**Crystals that contain zinc: minimum direct gap and shear modulus**

The minimum direct gap and shear modulus given here for 9 crystals that contain zinc are computed values. They come from PBEsol calculations carried out with VASP 6.6.1. The calculations do not establish that each crystal can be made. Some of the crystals exist only on paper.

| crystal | structure | minimum direct gap (eV) | shear modulus (GPa) |
|---|---|---|---|
| MgZn8CdO10 | P3m1 | 0.25 | 37.10 |
| Na2Zn2SiSe | P4mm | 0.38 | 14.05 |
| ZnCd2Te3 | P3m1 | 0.65 | 16.34 |
| Mg2Zn2Te3Se | Pm | 0.75 | 16.63 |
| MgZn2Se3 | P3m1 | 1.43 | 22.12 |
| CaZn3O4 | R-3m | 1.64 | 58.17 |
| MgZnO2 | I4_1/amd | 3.08 | 94.21 |
| Mg3ZnO4 | R-3m | 3.28 | 103.67 |
| Zr4Zn3SnO12 | Im-3 | 3.47 | 77.76 |

Of all crystals listed, Zr4Zn3SnO12 has the largest minimum direct gap (3.47 eV). MgZn8CdO10 has the smallest minimum direct gap (0.25 eV). Sorting by shear modulus roughly sorts the crystals by minimum direct gap as well. Where the shear modulus is higher, the minimum direct gap is usually larger. Compare MgZn8CdO10 with ZnCd2Te3. The shear modulus is 37.10 GPa for MgZn8CdO10 and 16.34 GPa for ZnCd2Te3. The minimum direct gap, however, is 0.25 eV for MgZn8CdO10 and 0.65 eV for ZnCd2Te3, so that of MgZn8CdO10 is smaller. Of the crystals listed, 5 contain oxygen. These have a mean minimum direct gap of 2.34 eV, compared with 0.80 eV for the remainder.